# Formation energy, volume per atom and density, crystals that contain palladium

The table lists formation energy, volume per atom and density for 16 crystals that contain palladium, calculated with PBEsol in VASP.

```
crystal            formation energy (eV/atom)  volume per atom (Å³)  density (g/cm³)
PdIr5 (P-3m1)                          0.0301                 14.13           20.903
La2GaPd2As (Imm2)                     -1.0168                 22.33            7.873
Ga4NiCu4Pd (P4mm)                     -0.1608                 12.97            8.937
BaPd2GeP (P4mm)                       -0.7221                 19.68            7.656
Pd2SiGe (P2_1/m)                      -0.5654                 15.20            8.564
AgPd2Sn (Pmm2)                        -0.3549                 16.35           11.159
TiPd (Pmma)                           -0.5658                 15.07            8.501
MnPd2Sn (Heusler)                     -0.3859                 15.80           10.156
PdO (P4_2/mmc)                        -0.5351                 12.29            8.273
InCu4Pd (F-43m)                       -0.1000                 13.34            9.866
CoPdSi2 (P4mm)                        -0.5412                 12.46            7.379
PdPt2 (Immm)                          -0.0239                 14.82           18.547
SrPd2SbAs (I4mm)                      -0.7690                 21.27            7.762
Nb2Pd (P4/nmm)                        -0.2299                 16.56            9.768
Ag3Pd (P-6m2)                         -0.0198                 16.05           11.123
CuAg2PdSn2 (Immm)                     -0.1210                 18.16            9.496
```

Density spans from 7.379 g/cm³ for CoPdSi2 to 20.903 g/cm³ for PdIr5. Density tends to be higher where formation energy is higher. One exception: the formation energy of Ga4NiCu4Pd is higher than that of MnPd2Sn, -0.1608 eV/atom against -0.3859 eV/atom, yet its density, 8.937 g/cm³, is lower than 10.156 g/cm³.